**Data on films with (001) faces that contain platinum: work function and surface energy**

The table lists the work function and surface energy of 10 films with (001) faces that contain platinum, calculated with PBEsol in VASP.

| crystal | crystal structure | film | work function (eV) | surface energy (J/m²) |
|---|---|---|---|---|
| PtAs2(001) | C2/m | 5.5 Å | 4.613 | 0.4 |
| PdPtTe4(001) | P2_1/c | 9.8 Å | 4.570 | 0.5 |
| PtPb4(001) | Ccce | 13.3 Å | 3.943 | 0.6 |
| Pt2SiGe(001) | P2_1 | 10.9 Å | 4.695 | 0.9 |
| PtGe2(001) | Pnnm | 11.7 Å | 4.640 | 1.2 |
| PtGe(001) | Pnma | 12.2 Å | 4.652 | 1.4 |
| CoPtSi2(001) | P2_1 | 9.4 Å | 5.078 | 1.4 |
| Zn2PdPt(001) | Cmcm | 4.0 Å | 4.732 | 1.7 |
| PtMo(001) | Pmma | 4.9 Å | 5.197 | 2.4 |
| PtO2(001) | Pnnm | 4.7 Å | 5.574 | 2.5 |

The work function and the surface energy tend to rise together: a larger work function usually goes with a higher surface energy. Compare PtAs2(001) and PtPb4(001): the work function is 4.613 eV for PtAs2(001) and 3.943 eV for PtPb4(001), while the surface energy is 0.4 J/m² and 0.6 J/m². So the crystal with the larger work function here has the lower surface energy. PtAs2(001) and PtGe(001) have nearly the same work function, 4.613 eV and 4.652 eV, but clearly different surface energies, 0.4 J/m² and 1.4 J/m². The work function is largest for PtO2(001) (5.574 eV) and smallest for PtPb4(001) (3.943 eV).